# Ionisation energy and minimum direct gap of films that contain tellurium

For 9 films that contain tellurium, the ionisation energy and minimum direct gap given below were obtained from r2SCAN+rVV10 calculations carried out in the unnamed plane-wave code.

| crystal | crystal structure | film | ionisation energy (eV) | minimum direct gap (eV) |
|---|---|---|---|---|
| MgZn2Te3(11-20) | P3m1 | 8.9 Å | 5.660 | 2.530 |
| CdPbTe2(11-20) | R-3m | 4.5 Å | 5.158 | 1.709 |
| Pb5Te3Se2(11-20) | R-3m | 6.7 Å | 4.547 | 0.537 |
| Lu2Tl5Bi3Te10(11-20) | – | 11 Å, Lu at the surface | 4.645 | 0.906 |
| ZnInAsTe(11-20) | R3m | 4.3 Å | 5.415 | 2.136 |
| PbTe(110) | rock salt | 4.5 Å | 4.878 | 1.495 |
| BeCdTeSe(11-20) | P3m1 | 12.5 Å | 5.741 | 2.049 |
| SnPb2Te2Se(10-10) | P-3m1 | 11.8 Å | 4.573 | 0.588 |
| HgZnTe2(11-20) | R3m | 6.8 Å | 5.266 | 1.391 |

No crystal in the table exceeds the ionisation energy of BeCdTeSe(11-20) (5.741 eV), and none falls below that of Pb5Te3Se2(11-20) (4.547 eV). A larger minimum direct gap is, for most entries, accompanied by a higher ionisation energy. This does not apply to every pair. MgZn2Te3(11-20) has a larger minimum direct gap than BeCdTeSe(11-20) (2.530 eV and 2.049 eV) and nevertheless a lower ionisation energy (5.660 eV and 5.741 eV). Separating the 4 crystals that contain lead from the others gives mean ionisation energies of 4.789 eV and 5.345 eV, respectively.